### Ionisation energy and surface energy of films with (110) faces

I calculated the ionisation energy and surface energy of 13 films with (110) faces with PBEsol. The program used was Quantum ESPRESSO. The results are collected in the table.

```
crystal	crystal structure	film	ionisation energy (eV)	surface energy (J/m²)
Rb2ICl(110)	P4/mmm	8.8 Å	5.24	0.139
TlCuSe2(110)	I-42d	6.2 Å	4.99	0.357
InCuSe2(110)	I-42d	4.1 Å	5.33	0.360
AlCuSe2(110)	I-42d	3.9 Å	5.84	0.392
GaCuSe2(110)	I-42d	5.9 Å	5.31	0.398
CaC2(110)	I4/mmm	10.8 Å	4.92	0.427
ZnSe(110)	zinc blende	6.0 Å	5.66	0.447
NbGaO4(110)	C2/m	10.8 Å	7.22	0.777
GaAgO2(110)	I-42d	5.4 Å	6.01	0.996
AlP(110)	zinc blende	15.5 Å	5.72	1.002
InN(110)	zinc blende	3.5 Å	5.56	1.239
CaGeN2(110)	I-42d	7.7 Å	4.60	1.423
Mg4ZnO5(110)	C2/m	5.6 Å	4.82	2.345
```

In this table, the surface energy and the ionisation energy are not clearly related. Mg4ZnO5(110) has a surface energy of 2.345 J/m². This is the highest surface energy in the table. Rb2ICl(110) has the lowest surface energy, at 0.139 J/m².